Calculations with PBE in the unnamed plane-wave code gave the density, shortest interatomic distance and volume per atom of 17 crystals that contain aluminium, which are collected in this table. The column of mean atomic mass was derived from the formulas alone.

<table>
<tr><th>crystal</th><th>structure</th><th>density (g/cm³)</th><th>shortest distance (Å)</th><th>mean atomic mass (u)</th><th>volume per atom (Å³)</th></tr>
<tr><td>Ru2AlC</td><td>P6_3/mmc</td><td>8.21</td><td>2.104</td><td>60</td><td>12.2</td></tr>
<tr><td>Al2Pt</td><td>Fm-3m</td><td>7.87</td><td>2.575</td><td>83</td><td>17.5</td></tr>
<tr><td>Al2Au</td><td>Fm-3m</td><td>7.49</td><td>2.624</td><td>84</td><td>18.6</td></tr>
<tr><td>LaAlO3</td><td>R-3c</td><td>6.37</td><td>1.922</td><td>43</td><td>11.2</td></tr>
<tr><td>AlCo</td><td>CsCl type</td><td>6.15</td><td>2.470</td><td>43</td><td>11.6</td></tr>
<tr><td>AlNi</td><td>CsCl type</td><td>5.88</td><td>2.506</td><td>43</td><td>12.1</td></tr>
<tr><td>AlCr2C</td><td>P6_3/mmc</td><td>5.35</td><td>1.958</td><td>36</td><td>11.1</td></tr>
<tr><td>V2AlC</td><td>P6_3/mmc</td><td>4.87</td><td>2.016</td><td>35</td><td>12.0</td></tr>
<tr><td>AlCrB</td><td>Cmcm</td><td>4.82</td><td>1.734</td><td>30</td><td>10.3</td></tr>
<tr><td>Al2O3</td><td>corundum</td><td>3.87</td><td>1.874</td><td>20</td><td>8.8</td></tr>
<tr><td>TiAl</td><td>P4/mmm</td><td>3.83</td><td>2.824</td><td>37</td><td>16.2</td></tr>
<tr><td>AlAs</td><td>zinc blende</td><td>3.60</td><td>2.480</td><td>51</td><td>23.5</td></tr>
<tr><td>AlN</td><td>zinc blende</td><td>3.19</td><td>1.907</td><td>20</td><td>10.7</td></tr>
<tr><td>AlN</td><td>P4_2/mnm</td><td>3.07</td><td>1.878</td><td>20</td><td>11.1</td></tr>
<tr><td>ScAl3</td><td>Cu3Au type</td><td>3.02</td><td>2.904</td><td>31</td><td>17.3</td></tr>
<tr><td>AlN</td><td>Pm-3n</td><td>2.63</td><td>1.899</td><td>20</td><td>12.9</td></tr>
<tr><td>AlP</td><td>zinc blende</td><td>2.30</td><td>2.385</td><td>29</td><td>20.9</td></tr>
</table>

The shortest interatomic distance ranged from 1.734 Å for AlCrB to 2.904 Å for ScAl3. The shortest interatomic distance tended to follow the volume per atom. Crystals whose volume per atom was larger generally showed a larger shortest interatomic distance. One counterexample was AlAs, whose volume per atom of 23.5 Å³ was larger than that of TiAl, at 16.2 Å³. Its shortest interatomic distance, 2.480 Å, was nevertheless smaller than the 2.824 Å found for TiAl. The 3 crystals that contain nitrogen had a mean shortest interatomic distance of 1.895 Å, the others one of 2.313 Å.